### Summary of density, formation energy and mean nearest-neighbour distance for crystals of space group Cm

The table lists the density, formation energy and mean nearest-neighbour distance of 18 crystals of space group Cm, calculated with PBE in VASP 6.6.1. The mean atomic mass follows directly from the formula of each crystal and is not a calculated result.

```
crystal         mean atomic mass (u)  density (g/cm³)  formation energy (eV/atom)  mean nearest-neighbour distance (Å)
Bi2CS                          115.5            8.764                       0.626                                2.507
In3AuSn                        132.0            8.362                      -0.057                                2.979
TaAl7CuW2                       72.8            7.952                      -0.131                                2.645
MgPb4Te2Se3                    134.5            7.289                      -0.580                                2.933
Lu2HfSiO7                       60.8            6.988                      -3.329                                1.857
Mn2BiSbO6                       53.7            6.812                      -1.427                                2.001
GaIn5N6                         60.7            6.571                       0.027                                2.109
ScIn3O6                         48.5            6.009                      -1.985                                2.093
Ge2BiSbTe2Se3                  107.6            5.926                      -0.179                                2.687
Zn2CdO3                         48.5            5.837                      -1.259                                2.034
Al2Ga3InAs2N4                   48.7            5.277                      -0.312                                2.052
Ba2Ti2N3F3                      46.9            5.135                      -2.101                                2.117
Li2TaNbO6                       38.4            5.043                      -2.593                                1.912
Zn2Al3InO8                      32.5            4.990                      -2.257                                1.929
AlGa6Sb2As5                     76.0            4.953                      -0.288                                2.515
Al3In2SbAs4                     73.2            4.515                      -0.316                                2.543
Mg3Zn2Cd3Se3S5                  58.6            3.940                      -0.916                                2.465
Si7Ge3Sn2                       54.3            3.831                       0.088                                2.430
```

Values of the formation energy range from -3.329 eV/atom for Lu2HfSiO7 to 0.626 eV/atom for Bi2CS. A general tendency is seen: as the mean nearest-neighbour distance becomes larger, the formation energy mostly becomes higher too. One departure from this is found for MgPb4Te2Se3 compared with GaIn5N6. The mean nearest-neighbour distance is larger for MgPb4Te2Se3 (2.933 Å against 2.109 Å), but the formation energy is lower (-0.580 eV/atom against 0.027 eV/atom). Another exception is given by Ge2BiSbTe2Se3 and Bi2CS. Although Ge2BiSbTe2Se3 has a larger mean nearest-neighbour distance than Bi2CS, 2.687 Å versus 2.507 Å, a formation energy of -0.179 eV/atom is computed for it, which is lower than the 0.626 eV/atom of Bi2CS. Among the 6 crystals that contain oxygen, the formation energy averages -2.142 eV/atom, against -0.345 eV/atom among the others. For ScIn3O6 (2.093 Å) and Al2Ga3InAs2N4 (2.052 Å), the mean nearest-neighbour distance is nearly the same, whereas the formation energy is -1.985 eV/atom for the former and -0.312 eV/atom for the latter.